**Calculated density of states near the Fermi level, Fermi velocity and mean nearest-neighbour distance of crystals that contain tantalum**

This table collects calculated density of states near the Fermi level, Fermi velocity and mean nearest-neighbour distance for 7 crystals that contain tantalum, obtained with PBEsol as implemented in VASP 6.6.1.

```
crystal,structure,DOS within 0.2 eV of the Fermi level (states/eV per atom),mean Fermi velocity (×10⁵ m/s),mean nearest-neighbour distance (Å)
TaCrN2,Pmm2,0.5,2.6,2.111
TaNbCN,R3m,0.3,7.9,2.179
ZrTaC,R3m,0.6,4.1,2.201
ZrTaN2,P4/mmm,0.4,9.4,2.230
TaAg,Cmmm,0.7,5.6,2.721
TaW,P4/nmm,0.6,7.2,2.759
Li3Ta,Cu3Au type,1.5,1.9,2.834
```

For mean nearest-neighbour distance, the extremes are Li3Ta with 2.834 Å and TaCrN2 with 2.111 Å. On the whole, the density of states near the Fermi level follows the mean nearest-neighbour distance, with a larger mean nearest-neighbour distance usually accompanied by a higher density of states near the Fermi level. One case against the tendency: TaNbCN, with a larger mean nearest-neighbour distance than TaCrN2 (2.179 Å against 2.111 Å), has a density of states near the Fermi level of 0.3 states/eV per atom, which is lower than the 0.5 states/eV per atom of TaCrN2.